Minimum optical phonon frequency, density and maximum zone-centre phonon frequency without LO shift for crystals of space group P4/nmm

I calculated the minimum optical phonon frequency, density and maximum zone-centre phonon frequency without LO shift of 12 crystals of space group P4/nmm with r2SCAN, using VASP 6.6.1, and put the results in the table below.

| crystal | min. optical phonon at Γ (cm⁻¹) | density (g/cm³) | max. phonon at Γ, no LO shift (cm⁻¹) |
|---|---|---|---|
| TaMoN | 112.72 | 12.996 | 591 |
| TaNbN | 98.97 | 12.146 | 564 |
| LaRuSi | 98.16 | 6.876 | 352 |
| WO3 | -155.99 | 6.869 | 1056 |
| BaCdPF | 57.24 | 5.531 | 296 |
| RbCdP | 71.22 | 4.573 | 247 |
| BaClF | 82.51 | 4.551 | 286 |
| KMgBi | 57.69 | 4.491 | 253 |
| SrClF | 108.18 | 3.967 | 315 |
| KCdP | 87.97 | 3.913 | 254 |
| KMgAs | 102.53 | 2.865 | 302 |
| RbKS | 45.97 | 2.579 | 202 |

- TaMoN has the highest density in the table at 12.996 g/cm³, and RbKS has the lowest density at 2.579 g/cm³.
- In general, the density and the maximum zone-centre phonon frequency without LO shift go up together here. Where the density is higher, the maximum zone-centre phonon frequency without LO shift tends to be higher too.
- One case that doesn't fit is RbCdP compared with KMgAs. The density of RbCdP is 4.573 g/cm³ and that of KMgAs is 2.865 g/cm³, but the maximum zone-centre phonon frequency without LO shift of RbCdP (247 cm⁻¹) is lower than the 302 cm⁻¹ of KMgAs.
- LaRuSi and WO3 are a good example that a similar density doesn't mean a similar maximum zone-centre phonon frequency without LO shift. The density values are 6.876 g/cm³ and 6.869 g/cm³, the maximum zone-centre phonon frequency without LO shift values 352 cm⁻¹ and 1056 cm⁻¹.
- The 4 crystals that contain potassium have a mean density of 3.462 g/cm³, the others one of 7.189 g/cm³.

Some frequencies in the table are negative. This is the usual way of writing imaginary frequencies, and their presence means the structure is not stable as given.